# Point defects in crystals that contain oxygen: calculated change in volume per atom, distance to the site's neighbours and maximum gap near the Fermi level

The table below lists the calculated change in volume per atom, distance to the site's neighbours and maximum gap near the Fermi level of 7 point defects in crystals that contain oxygen. All values were obtained with r2SCAN in GPAW.

```
crystal    crystal structure                      defect  change in volume (%)  mean distance to neighbours (Å)  max. gap near the Fermi level (eV)
SiGe2SnO8               C2/m                    12.5% Cl                20.121                           2.4849                                 1.2
Si3SnO8                 Cmmm  Sb-doped, cell of 24 atoms                 9.163                           2.0615                                 2.2
MgZn2O3                   R3  In-doped, cell of 24 atoms                 3.689                           2.1103                                 1.5
Si2GeSnO8               Cmm2                     6.25% H                 1.697                           1.9865                                 2.4
HfO2                  P2_1/c   F-doped, cell of 24 atoms                 1.081                           2.2926                                 4.5
SrSiO3      cubic perovskite  Na-doped, cell of 40 atoms                -1.104                           2.5793                                 3.9
TiO2                   Fd-3m  Ge-doped, cell of 24 atoms                -1.638                           1.7450                                 3.9
```

The maximum gap near the Fermi level ranges from 1.2 eV for SiGe2SnO8 with 12.5% Cl up to 4.5 eV for F-doped HfO2. There is a broad tendency for the change in volume per atom to be smaller in crystals whose maximum gap near the Fermi level is larger. The trend does not hold for F-doped HfO2 and Ge-doped TiO2. Although the maximum gap near the Fermi level of F-doped HfO2, 4.5 eV, is larger than that of Ge-doped TiO2, 3.9 eV, its change in volume per atom is larger, at 1.081 % against -1.638 %. The mean maximum gap near the Fermi level is 1.9 eV among the 3 crystals that contain tin and 3.5 eV among the rest.